**Calculated density and volume per atom of crystals of space group Pm**

Calculated values (PBEsol, VASP) of the density and volume per atom are listed for 15 crystals of space group Pm. The mean atomic mass follows directly from the formula and was not calculated.

<table>
<tr><th>crystal</th><th>density (g/cm³)</th><th>volume per atom (Å³)</th><th>mean atomic mass (u)</th></tr>
<tr><td>Al5InSb6</td><td>4.5</td><td>30.135</td><td>81.69</td></tr>
<tr><td>Cr2Hg4As3I3</td><td>7.0</td><td>30.095</td><td>125.98</td></tr>
<tr><td>Si7Sn9</td><td>4.7</td><td>27.714</td><td>79.06</td></tr>
<tr><td>AlIn2As2P</td><td>4.8</td><td>25.423</td><td>72.91</td></tr>
<tr><td>Al2Ga2As3P</td><td>4.2</td><td>22.150</td><td>56.14</td></tr>
<tr><td>Si2Ge9C5</td><td>4.9</td><td>16.410</td><td>48.12</td></tr>
<tr><td>Zr2HfWSi4</td><td>8.4</td><td>16.190</td><td>82.14</td></tr>
<tr><td>Ti3GeO8</td><td>3.0</td><td>15.968</td><td>28.69</td></tr>
<tr><td>Al7GaP4N4</td><td>3.0</td><td>14.926</td><td>27.41</td></tr>
<tr><td>NiCu4AgSn2</td><td>9.6</td><td>14.302</td><td>82.27</td></tr>
<tr><td>Ti2CoPdSi4</td><td>5.4</td><td>14.281</td><td>46.68</td></tr>
<tr><td>ZrGe3O8</td><td>4.5</td><td>13.465</td><td>36.43</td></tr>
<tr><td>TaNb2AsO10</td><td>5.4</td><td>13.242</td><td>42.98</td></tr>
<tr><td>Si7SnC8</td><td>3.9</td><td>10.979</td><td>25.71</td></tr>
<tr><td>B4AsPN2</td><td>4.0</td><td>9.184</td><td>22.14</td></tr>
</table>

The mean atomic mass tends to be higher where the volume per atom is larger. An exception: the volume per atom of Al2Ga2As3P is larger than that of NiCu4AgSn2 (22.150 Å³ against 14.302 Å³), but its mean atomic mass is lower (56.14 u against 82.27 u). Similar volume per atom, different mean atomic mass: Al5InSb6 has 30.135 Å³ and 81.69 u, Cr2Hg4As3I3 has 30.095 Å³ and 125.98 u.